# Defect formation energy and maximum shift of a host atom of tin interstitials in crystals that contain sulfur

Below are the defect formation energy and maximum shift of a host atom of 6 tin interstitials in crystals that contain sulfur. They were calculated with r2SCAN. The program was VASP.

\begin{tabular}{lrrrr}
\hline
crystal & crystal structure & defect & defect formation energy (eV) & max. shift of a host atom (Å) \\
\hline
SnSeS & Imma & Sn interstitial, cell of 25 atoms & 0.64 & 0.13 \\
PdSnS & Pca2\_1 & Sn interstitial, cell of 25 atoms & 4.31 & 1.22 \\
Sn2SO3 & R-3m & Sn interstitial, cell of 25 atoms & 1.84 & 0.51 \\
ZrTiSn2S8 & C2/m & Sn interstitial, cell of 25 atoms & -0.26 & 0.25 \\
GeSnSeS & R3m & Sn interstitial, cell of 29 atoms & 2.49 & 1.43 \\
TiSn3S8 & R-3m & Sn interstitial, cell of 25 atoms & -0.16 & 0.26 \\
\hline
\end{tabular}

In most cases, the crystal with the larger maximum shift of a host atom also has the higher defect formation energy. The Sn interstitial in ZrTiSn2S8 and the Sn interstitial in SnSeS form an exception. The Sn interstitial in ZrTiSn2S8 has the larger maximum shift of a host atom of the two, with 0.25 Å against 0.13 Å. Its defect formation energy, however, is lower, with -0.26 eV against 0.64 eV. No crystal in the table has a defect formation energy above that of the Sn interstitial in PdSnS, which is 4.31 eV. None has a defect formation energy below that of the Sn interstitial in ZrTiSn2S8, which is -0.26 eV. We consider neutral defects only. Each energy assumes that atoms are exchanged with the pure elements.